Data for elemental crystals: mean nearest-neighbour distance and density

The table below lists the mean nearest-neighbour distance and density of 6 elemental crystals, as calculated with revPBE+D3(BJ) in VASP.

| crystal | mean nearest-neighbour distance (Å) | density (g/cm³) |
|---|---|---|
| Zn (hcp) | 2.59 | 7.75 |
| Cd (hcp) | 2.96 | 8.92 |
| S (P3_221) | 2.08 | 2.41 |
| Se (P3_221) | 2.45 | 5.63 |
| Ag (hcp) | 2.84 | 10.83 |
| Au (hcp) | 2.86 | 19.29 |

The mean nearest-neighbour distance ranges from 2.08 Å for S to 2.96 Å for Cd. A higher density tends to go with a larger mean nearest-neighbour distance in this table. An exception is found in Ag and Cd: Ag has the higher density of the two (10.83 g/cm³ against 8.92 g/cm³), yet its mean nearest-neighbour distance is smaller than that of Cd (2.84 Å against 2.96 Å).